## Computed band gaps of crystals that contain lead

The following 12 crystals that contain lead were calculated with LDA in GPAW 26.7.0. The table gives their band gaps. Geometries come from a prior relaxation with PBEsol. The column for mean atomic mass is derived from the formula of each crystal and involves no calculation.

```json
[
  {"crystal": "Sn2Pb3Te4Se", "structure": "Cm", "mean atomic mass (u)": 144.8, "band gap (eV)": 0.24},
  {"crystal": "CdSn2Pb3Te6", "structure": "Cmmm", "mean atomic mass (u)": 144.8, "band gap (eV)": 0.00},
  {"crystal": "GePb3C2", "structure": "P3m1", "mean atomic mass (u)": 119.7, "band gap (eV)": 0.00},
  {"crystal": "GePb5C4", "structure": "P3m1", "mean atomic mass (u)": 115.7, "band gap (eV)": 0.00},
  {"crystal": "Si2Pb5C3", "structure": "Cm", "mean atomic mass (u)": 112.8, "band gap (eV)": 0.00},
  {"crystal": "BaPbS2", "structure": "R-3m", "mean atomic mass (u)": 102.2, "band gap (eV)": 1.62},
  {"crystal": "SiPbAs2", "structure": "P3m1", "mean atomic mass (u)": 96.3, "band gap (eV)": 0.00},
  {"crystal": "SiPbP2", "structure": "P3m1", "mean atomic mass (u)": 74.3, "band gap (eV)": 0.20},
  {"crystal": "TiSnPb2O6", "structure": "P4/mmm", "mean atomic mass (u)": 67.7, "band gap (eV)": 1.78},
  {"crystal": "Ba2TiPbO6", "structure": "Amm2", "mean atomic mass (u)": 62.6, "band gap (eV)": 0.71},
  {"crystal": "Ga2PbO4", "structure": "Ama2", "mean atomic mass (u)": 58.7, "band gap (eV)": 3.42},
  {"crystal": "Si5PbN8", "structure": "I-4", "mean atomic mass (u)": 32.8, "band gap (eV)": 2.11}
]
```

The 3 crystals that contain oxygen have a mean band gap of 1.97 eV, against 0.46 eV for the others. As a rule, the mean atomic mass falls as the band gap rises, although individual crystals deviate. The tendency does not hold for Sn2Pb3Te4Se and SiPbAs2. Although Sn2Pb3Te4Se has a larger band gap (0.24 eV against 0.00 eV), its mean atomic mass is higher (144.8 u against 96.3 u).

Compared with measurement, band gaps from LDA are usually too small.